In the table, 10 films that contain tin are given with their minimum direct gap and ionisation energy, which were obtained from HSE06 calculations in VASP 6.6.1. Prior to these calculations, the structures were relaxed with PBEsol.

| crystal | crystal structure | film | minimum direct gap (eV) | ionisation energy (eV) |
|---|---|---|---|---|
| CsRbSnF6(11-20) | P3m1 | 9.3 Å | 7.343 | 9.83 |
| SnO2(100) | rutile | 9.5 Å | 3.231 | 9.20 |
| Mg3ZnSnO5(100) | – | 9 Å, Sn at the surface | 2.168 | 6.23 |
| SnSe(110) | rock salt | 4.2 Å | 1.961 | 5.17 |
| Si3Sn(11-20) | P3m1 | 8.0 Å, H-capped | 2.555 | 5.14 |
| GeSn(110) | zinc blende | 6.5 Å, H-capped | 2.015 | 4.97 |
| Li2SnN2(11-20) | P-3m1 | 8.1 Å | 1.721 | 4.97 |
| Sn2TeS(11-20) | R-3m | 8.5 Å | 1.152 | 4.74 |
| Ge3Sn(10-10) | P-3m1 | 14.4 Å, H-capped | 0.794 | 4.58 |
| SnPbSeS(11-20) | R3m | 6.3 Å | 1.020 | 4.43 |

The ionisation energy of CsRbSnF6(11-20), 9.83 eV, is the highest value in the table. At the other end, 4.43 eV is obtained for SnPbSeS(11-20). In general, the ionisation energy is higher where the minimum direct gap is larger. An exception is found for Si3Sn(11-20) and Mg3ZnSnO5(100): the minimum direct gap of Si3Sn(11-20) is larger (2.555 eV against 2.168 eV), yet its ionisation energy is lower (5.14 eV against 6.23 eV).